**The density of states near the Fermi level and surface energy of films with (11-20) faces**

The table below lists the density of states near the Fermi level and surface energy of 17 films with (11-20) faces, all of which were calculated with PBE in CP2K.

```json
[
  {"crystal": "Ti2CN(11-20)", "crystal structure": "R-3m", "film": "9.1 Å", "DOS within 0.2 eV of the Fermi level (states/eV per atom)": 0.47, "surface energy (J/m²)": 3.2},
  {"crystal": "TiTaC2(11-20)", "crystal structure": "R-3m", "film": "7.8 Å", "DOS within 0.2 eV of the Fermi level (states/eV per atom)": 0.36, "surface energy (J/m²)": 3.6},
  {"crystal": "TaNbC2(11-20)", "crystal structure": "P-6m2", "film": "5.6 Å", "DOS within 0.2 eV of the Fermi level (states/eV per atom)": 0.26, "surface energy (J/m²)": 2.1},
  {"crystal": "PtAs2(11-20)", "crystal structure": "CdI2 type", "film": "7.2 Å", "DOS within 0.2 eV of the Fermi level (states/eV per atom)": 0.55, "surface energy (J/m²)": 0.8},
  {"crystal": "HfTiH4(11-20)", "crystal structure": "R-3m", "film": "9.9 Å", "DOS within 0.2 eV of the Fermi level (states/eV per atom)": 0.46, "surface energy (J/m²)": 1.6},
  {"crystal": "ScNb(11-20)", "crystal structure": "WC type", "film": "4.6 Å", "DOS within 0.2 eV of the Fermi level (states/eV per atom)": 1.63, "surface energy (J/m²)": 1.4},
  {"crystal": "HfMoC(11-20)", "crystal structure": "P3m1", "film": "4.7 Å", "DOS within 0.2 eV of the Fermi level (states/eV per atom)": 0.60, "surface energy (J/m²)": 2.7},
  {"crystal": "Y2C(11-20)", "crystal structure": "R-3m", "film": "3.6 Å", "DOS within 0.2 eV of the Fermi level (states/eV per atom)": 0.91, "surface energy (J/m²)": 1.1},
  {"crystal": "CaSi2(11-20)", "crystal structure": "CdI2 type", "film": "7.8 Å", "DOS within 0.2 eV of the Fermi level (states/eV per atom)": 0.35, "surface energy (J/m²)": 0.8},
  {"crystal": "NiAuSn2(11-20)", "crystal structure": "P-3m1", "film": "8.3 Å", "DOS within 0.2 eV of the Fermi level (states/eV per atom)": 0.73, "surface energy (J/m²)": 0.9},
  {"crystal": "YTe(11-20)", "crystal structure": "NiAs type", "film": "4.2 Å", "DOS within 0.2 eV of the Fermi level (states/eV per atom)": 0.78, "surface energy (J/m²)": 0.5},
  {"crystal": "CoPdSeO(11-20)", "crystal structure": "R3m", "film": "7.9 Å", "DOS within 0.2 eV of the Fermi level (states/eV per atom)": 0.73, "surface energy (J/m²)": 0.4},
  {"crystal": "MoSiC2(11-20)", "crystal structure": "R3m", "film": "7.8 Å", "DOS within 0.2 eV of the Fermi level (states/eV per atom)": 0.46, "surface energy (J/m²)": 1.8},
  {"crystal": "IrRu(11-20)", "crystal structure": "WC type", "film": "5.4 Å", "DOS within 0.2 eV of the Fermi level (states/eV per atom)": 1.65, "surface energy (J/m²)": 3.3},
  {"crystal": "HfSi(11-20)", "crystal structure": "NiAs type", "film": "5.6 Å", "DOS within 0.2 eV of the Fermi level (states/eV per atom)": 1.05, "surface energy (J/m²)": 1.8},
  {"crystal": "TaN(11-20)", "crystal structure": "WC type", "film": "8.8 Å", "DOS within 0.2 eV of the Fermi level (states/eV per atom)": 0.51, "surface energy (J/m²)": 3.2},
  {"crystal": "Hf3N2(11-20)", "crystal structure": "R3m", "film": "8.0 Å", "DOS within 0.2 eV of the Fermi level (states/eV per atom)": 0.63, "surface energy (J/m²)": 2.3}
]
```

The density of states near the Fermi level ranges from 0.26 states/eV per atom for TaNbC2(11-20), which has the lowest density of states near the Fermi level, up to 1.65 states/eV per atom for IrRu(11-20), which has the highest density of states near the Fermi level. The surface energy does not follow the density of states near the Fermi level in any obvious pattern across this set of crystals. Although the density of states near the Fermi level of ScNb(11-20) (1.63 states/eV per atom) is almost equal to that of IrRu(11-20) (1.65 states/eV per atom), the two crystals differ clearly in surface energy, with 1.4 J/m² and 3.3 J/m². Taking only the 3 crystals that contain tantalum, the mean density of states near the Fermi level is 0.38 states/eV per atom, while for the remaining crystals it is 0.79 states/eV per atom.